# Calculated distance to the site's neighbours and change in volume per atom for oxygen-doped crystals

The table lists distance to the site's neighbours and change in volume per atom for 7 oxygen-doped crystals, calculated with PET-MAD-S 1.6 in UPET 0.3.1.

```
crystal       crystal structure                     defect  mean distance to neighbours (Å)  change in volume (%)
WMo3C4                    P-6m2  O-doped, cell of 24 atoms                           2.2131                 -0.36
Al5InAs4P2                 Pmm2  O-doped, cell of 24 atoms                           2.0950                 -4.49
B3P2N                    Cmc2_1  O-doped, cell of 48 atoms                           1.8161                  1.30
AlGa3P2N2                  P3m1  O-doped, cell of 32 atoms                           2.1610                  1.16
Ag2HgSiSe2S2                 C2  O-doped, cell of 32 atoms                           1.5883                 -2.26
WB2                    P6_3/mmc  O-doped, cell of 48 atoms                           1.7764                  0.79
Sc2Al3GaN6                 Amm2  O-doped, cell of 24 atoms                           2.2011                  0.75
```

Of all the entries, O-doped WMo3C4 reaches the largest distance to the site's neighbours and O-doped Ag2HgSiSe2S2 the smallest, with 2.2131 Å and 1.5883 Å respectively. Sorting the crystals by distance to the site's neighbours does not bring any clear order into their changes in volume per atom. Among the 3 crystals that contain aluminium, the distance to the site's neighbours averages 2.1524 Å. For the remaining crystals, the average is 1.8485 Å.